Below, the outward shift of the neighbours and maximum shift of a host atom are listed for 8 point defects in crystals that contain arsenic. These values were obtained from calculations with GFN1-xTB in tblite 0.8.0.

```
crystal     crystal structure                                            defect  mean outward shift of neighbours (Å)  max. shift of a host atom (Å)
Al6As5P                  P3m1  P-on-As antisite (site 4 of 5), cell of 36 atoms                                −0.054                          0.056
Ga2AsP                  P-4m2                Ga-on-P antisite, cell of 32 atoms                                 0.062                          0.150
GaAlAs2                   R3m        Al vacancy (site 1 of 2), cell of 31 atoms                                −0.120                          0.172
AlGa7As8                   Cm        Ga vacancy (site 1 of 5), cell of 31 atoms                                −0.119                          0.173
Al2AsP                   R-3m                Al-on-P antisite, cell of 52 atoms                                 0.214                          0.214
B5As2N3                   R3m  B-on-As antisite (site 2 of 2), cell of 40 atoms                                −0.227                          0.233
AlGa6As7                  R3m        Ga vacancy (site 2 of 6), cell of 41 atoms                                −0.160                          0.254
AlIn4As2P3                R3m        P vacancy (next to 4 In), cell of 29 atoms                                −0.489                          0.831
```

Where the maximum shift of a host atom is larger, the outward shift of the neighbours is mostly smaller. Against this tendency, the Al-on-P antisite in Al2AsP has a larger maximum shift of a host atom than the P-on-As antisite in Al6As5P (0.214 Å against 0.056 Å) and still a larger outward shift of the neighbours (0.214 Å against −0.054 Å). The maximum shift of a host atom is largest for the P vacancy in AlIn4As2P3 (0.831 Å) and smallest for the P-on-As antisite in Al6As5P (0.056 Å).